Below you'll find the density and longitudinal speed of sound of 15 crystals that contain zirconium. Everything was calculated in GPAW at the PBE level. Just to be clear, the mean atomic mass comes from the formula, not from the calculations. Measured volumes are usually a bit smaller than those from PBE, so the calculated densities run slightly low. Keep in mind that some of these crystals exist only on paper, and calculations of this kind can't say whether every one of them can be made.

| crystal | structure | mean atomic mass (u) | density (g/cm³) | longitudinal speed of sound (km/s) |
|---|---|---|---|---|
| ZrW2Mo | P2/m | 139 | 13.469 | 4.898 |
| ZrCu2Hg | Heusler | 105 | 10.548 | 4.205 |
| ZrTa2B6 | R-3m | 58 | 10.041 | 7.529 |
| ZrCu2Ag | Heusler | 82 | 8.527 | 4.473 |
| ZrCdCu2 | Heusler | 83 | 8.362 | 4.676 |
| ZrTiPb2O6 | Amm2 | 65 | 7.629 | 3.509 |
| ZrN | rock salt | 53 | 7.255 | 7.955 |
| Ba2ZrHfO6 | P4/mmm | 64 | 7.080 | 6.334 |
| ZrCoP | half-Heusler | 60 | 6.499 | 6.554 |
| ZrO2 | fluorite | 41 | 6.163 | 7.854 |
| Ba2ZrTiO6 | Fm-3m | 51 | 6.038 | 6.909 |
| BaSrZr2O6 | Fm-3m | 50 | 5.660 | 6.979 |
| Zr2SN2 | P6_3/mmc | 49 | 5.523 | 6.830 |
| ZrAlC2 | P4/mmm | 36 | 5.026 | 8.039 |
| ZrNiF6 | Fm-3m | 33 | 3.346 | 6.227 |

ZrAlC2 has the highest longitudinal speed of sound here, 8.039 km/s. At the other end is ZrTiPb2O6, with 3.509 km/s. Crystals with a higher longitudinal speed of sound mostly have a lower mean atomic mass. One exception is ZrTa2B6 against ZrNiF6: ZrTa2B6 has the higher longitudinal speed of sound (7.529 km/s versus 6.227 km/s), but its mean atomic mass is higher, 58 u versus 33 u. The 3 crystals that contain copper have a mean longitudinal speed of sound of 4.451 km/s, the rest 6.635 km/s.